**Debye temperature and volume per atom for a set of crystals that contain aluminium**

The data set covers 12 crystals that contain aluminium. For each of them it gives the Debye temperature and volume per atom, calculated with MACE-MPA-0 using MACE 0.3.16.

| crystal | structure | elastic Debye temperature (K) | volume per atom (Å³) |
|---|---|---|---|
| Sc4AlN5 | R-3m | 887.0 | 10.9 |
| ScAl2N3 | Cc | 709.7 | 11.5 |
| TaNbAl2O8 | P2 | 573.8 | 10.4 |
| MgAl4HgO8 | F-43m | 562.0 | 10.6 |
| TiAl2Rh | P4/mmm | 421.6 | 14.9 |
| Al5GaAs3N3 | P3m1 | 396.3 | 16.0 |
| AlNiCu | P3m1 | 389.2 | 12.4 |
| Al2GaBAs4 | Pmm2 | 341.0 | 21.1 |
| AlRuBi2O6 | R3 | 311.1 | 12.2 |
| AlGaSe3 | R3c | 241.7 | 21.6 |
| Ta4AlTe4Se4 | F-43m | 213.4 | 25.8 |
| AlGa3Au2 | Pn-3m | 186.7 | 19.5 |

Of all entries, Sc4AlN5 has the highest Debye temperature (887.0 K) and AlGa3Au2 the lowest (186.7 K). A larger volume per atom usually comes with a lower Debye temperature in this table, with some exceptions.

For Al5GaAs3N3 and AlRuBi2O6 the tendency is reversed: volume per atom 16.0 Å³ against 12.2 Å³, Debye temperature 396.3 K against 311.1 K, so Al5GaAs3N3 has the larger volume per atom but the higher Debye temperature. Averaged over the 3 crystals that contain nitrogen, the Debye temperature is 664.3 K, against 360.1 K for the rest. Not all of the crystals here are known to be makeable, and calculations like these cannot show it. Some exist only on paper.